For 19 films that contain nickel we compute the work function, net spin moment per atom and density of states near the Fermi level with PBEsol, using Quantum ESPRESSO 7.5, and collect the results in the table below. The geometries rest on PBE, with which we relax each crystal before the calculations reported here.

\begin{tabular}{lrrrrr}
\hline
crystal & crystal structure & film & work function (eV) & net moment per atom (μB) & DOS within 0.2 eV of the Fermi level (states/eV per atom) \\
\hline
NiPdPt2(110) & Pmmm & 8.9 Å & 5.51 & 0.419 & 1.74 \\
Fe2NiRu2(001) & – & 7 Å, Ru at the surface & 4.66 & 1.413 & 1.66 \\
NiPt(110) & – & 8 Å, Pt at the surface & 5.38 & 0.548 & 1.66 \\
Ni2Pd(111) & – & 12 Å, Pd at the surface & 5.33 & 0.506 & 1.52 \\
Fe2NiW2(001) & – & 7 Å, W at the surface & 4.99 & 0.896 & 1.51 \\
Ni2AuPt(110) & – & 8 Å, Au at the surface & 5.24 & 0.429 & 1.47 \\
Fe3Ni2(0001) & – & 8 Å, Fe at the surface & 3.92 & 2.015 & 1.40 \\
Fe4Ni(001) & – & 7 Å, Fe at the surface & 3.93 & 2.409 & 1.34 \\
Fe2Ni2W(0001) & – & 8 Å, W at the surface & 3.80 & 0.825 & 1.18 \\
MnNi2(110) & – & 8 Å, Ni at the surface & 4.54 & 1.608 & 1.14 \\
MnFeNi(110) & – & 8 Å, Fe at the surface & 4.54 & 2.363 & 1.10 \\
Fe3Ni5Ru2(101) & – & 10 Å, Ru at the surface & 5.33 & 1.220 & 1.09 \\
Ni2Cu3Pt(111) & – & 13 Å, Pt at the surface & 5.65 & 0.195 & 0.99 \\
FeNi2Pt(101) & – & 8 Å, Pt at the surface & 5.38 & 1.096 & 0.94 \\
FeNi(110) & – & 9 Å, Fe at the surface & 4.67 & 1.710 & 0.86 \\
FeNi3(111) & – & 8 Å, Ni at the surface & 5.15 & 1.226 & 0.86 \\
Fe5Ni9Pt6(111) & – & 10 Å, Pt at the surface & 5.49 & 1.148 & 0.76 \\
LiMnNi(110) & – & 8 Å, Li at the surface & 3.55 & 1.395 & 0.71 \\
MnNi(110) & P4/mmm & 12.5 Å & 4.67 & 2.201 & 0.58 \\
\hline
\end{tabular}

The net spin moment per atom spans a range from 0.195 μB for Ni2Cu3Pt(111) to 2.409 μB for Fe4Ni(001). The table shows a general tendency for the work function to drop as the net spin moment per atom grows.

One exception concerns FeNi(110) and Fe2Ni2W(0001): FeNi(110) has the larger net spin moment per atom, 1.710 μB compared with 0.825 μB, but its work function, 4.67 eV, is larger than the 3.80 eV of Fe2Ni2W(0001). For the 6 crystals that contain platinum, the net spin moment per atom averages 0.639 μB. The remaining crystals average 1.522 μB. Fe2NiRu2(001) and LiMnNi(110) have nearly the same net spin moment per atom, 1.413 μB and 1.395 μB, yet their work function differs clearly: 4.66 eV against 3.55 eV.